Here are 13 crystals of space group Cm, each with its formation energy and band gap as calculated with r2SCAN in GPAW 26.7.0.

```
crystal      formation energy (eV/atom)  band gap (eV)
Ti4Pb2ClO9F                      −2.802          2.563
Al5Ga3As8                        −0.566          1.530
Al3In2Sb2P3                      −0.408          1.360
Al2Ga6As7P                       −0.504          1.323
ScAl2GaSb4                       −0.318          1.039
Tl3AsSe2S                        −0.383          0.925
Si2SnC2                           0.579          0.000
Ta2Nb2AsP3                       −0.980          0.000
AlSbAsP                          −0.145          0.000
Al2GaAuSb4                       −0.117          0.000
Ni5Pd3B4                         −0.160          0.000
Si5C7                             0.414          0.000
CrW2MoC4                         −0.112          0.000
```

Crystals with a higher formation energy tend to have a smaller band gap. ScAl2GaSb4 and Ta2Nb2AsP3 run the other way. The formation energy of ScAl2GaSb4, at −0.318 eV/atom, is higher than the −0.980 eV/atom of Ta2Nb2AsP3, yet the band gap of ScAl2GaSb4 is larger, at 1.039 eV against 0.000 eV. Averaged over the 3 crystals that contain carbon, the formation energy is 0.294 eV/atom. For the others it is −0.638 eV/atom.